### Table of minimum direct gaps for crystals of space group C2

We ran revPBE calculations in Quantum ESPRESSO for 9 crystals of space group C2. The table shows the resulting minimum direct gaps. The geometries come from an earlier relaxation with PBE. The mean atomic mass follows directly from each formula.

| crystal | minimum direct gap (eV) | mean atomic mass (u) |
|---|---|---|
| TiSiO4 | 3.88 | 23.3 |
| SiGeO4 | 4.19 | 27.5 |
| ScInSi2O7 | 3.62 | 29.8 |
| SnSiO4 | 3.06 | 35.1 |
| HfSiO4 | 4.90 | 45.1 |
| LaTa2AlO8 | 3.66 | 54.6 |
| K4Na4SiGe3As8 | 0.84 | 54.7 |
| Si3Pb2C5 | 2.05 | 55.9 |
| CdHg2Te3 | 0.90 | 149.4 |

A larger minimum direct gap mostly goes with a lower mean atomic mass here. HfSiO4 and TiSiO4 go against this tendency. HfSiO4 has the larger minimum direct gap (4.90 eV against 3.88 eV), but its mean atomic mass is higher (45.1 u against 23.3 u). Among the entries, 6 contain oxygen. Their minimum direct gap averages 3.89 eV, while the other crystals average 1.26 eV.